# Carbon vacancies in crystals that contain carbon: maximum shift of a host atom, density of states near the Fermi level and defect formation energy

We calculated the maximum shift of a host atom, density of states near the Fermi level and defect formation energy of 8 carbon vacancies in crystals that contain carbon. The method was r2SCAN+D3(BJ). The program was the unnamed code. The results are collected in the table below.

```
crystal	crystal structure	defect	max. shift of a host atom (Å)	DOS within 0.4 eV of the Fermi level (states/eV per atom)	defect formation energy (eV)
Nb6BC3	Amm2	C vacancy (next to 1 B), cell of 29 atoms	0.1	0.37	1.309
Ti3CN2	P-3m1	C vacancy, cell of 23 atoms	0.1	0.37	1.540
Nb3CN2	P-6m2	C vacancy, cell of 23 atoms	0.0	0.29	2.154
Ti8C5	R-3m	C vacancy (site 1 of 3), cell of 25 atoms	0.1	0.57	0.877
Nb2WCN2	P3m1	C vacancy, cell of 23 atoms	0.0	0.32	3.519
La2C3	I-43d	C vacancy, cell of 39 atoms	0.4	0.52	0.397
Ta2CN	P3m1	C vacancy, cell of 35 atoms	0.5	0.44	0.334
ZrTa5C6	P-3m1	C vacancy (site 1 of 3), cell of 47 atoms	0.0	0.28	0.935
```

The defect formation energy is highest for the C vacancy in Nb2WCN2. Its value is 3.519 eV. The defect formation energy is lowest for the C vacancy in Ta2CN. Its value is 0.334 eV. There is a tendency in the table. Crystals with a larger maximum shift of a host atom generally show a lower defect formation energy. It holds for most crystals, but not necessarily for all. The trend has exceptions, and the C vacancy in Ti3CN2 and the C vacancy in ZrTa5C6 are one example. The C vacancy in Ti3CN2 has a larger maximum shift of a host atom than the C vacancy in ZrTa5C6 (0.1 Å versus 0.0 Å). Still, the defect formation energy of the C vacancy in Ti3CN2 is higher (1.540 eV versus 0.935 eV).

Each defect is neutral. Any atom that is added or removed is exchanged with its pure element.